# Calculated volume per atom, minimum direct gap and formation energy for crystals that contain magnesium

The table below lists the volume per atom, minimum direct gap and formation energy of 8 crystals that contain magnesium, calculated with rev-vdW-DF2 in VASP 6.6.1. The mean atomic mass needs no calculation, since it follows from the formula alone.

| crystal | structure | volume per atom (Å³) | minimum direct gap (eV) | mean atomic mass (u) | formation energy (eV/atom) |
|---|---|---|---|---|---|
| Mg2CdSn5Se8 | Pm | 27.72 | 0.72 | 86.65 | −0.5965 |
| MgPb2O3 | P4mm | 18.30 | 1.93 | 81.12 | −1.6201 |
| MgGa2Se4 | R-3m | 24.48 | 0.17 | 68.52 | −0.7718 |
| MgSn3O4 | Pmm2 | 17.87 | 1.95 | 55.55 | −1.6901 |
| MgSn2O3 | P4mm | 17.97 | 1.68 | 51.62 | −1.7700 |
| MgGe2O3 | P4mm | 15.23 | 1.56 | 36.26 | −1.6080 |
| MgZrO3 | P4mm | 14.16 | 2.56 | 32.71 | −2.9932 |
| MgTi2GeO6 | R3 | 11.06 | 2.00 | 28.87 | −2.7708 |

There is a general tendency for the formation energy to fall as the minimum direct gap rises: a larger minimum direct gap mostly goes with a lower formation energy. Mg2CdSn5Se8 and MgGa2Se4 go against this tendency. The minimum direct gap is larger for Mg2CdSn5Se8 (0.72 eV) than for MgGa2Se4 (0.17 eV), whereas the formation energy of Mg2CdSn5Se8, −0.5965 eV/atom, is higher than that of MgGa2Se4, −0.7718 eV/atom.

MgZrO3 has the largest minimum direct gap in the table, at 2.56 eV, whereas the smallest minimum direct gap belongs to MgGa2Se4, at 0.17 eV. The series MgGe2O3 1.56 eV, MgSn2O3 1.68 eV, MgPb2O3 1.93 eV differs in one element only, taken successively down its group. Along it, the minimum direct gap rises each time.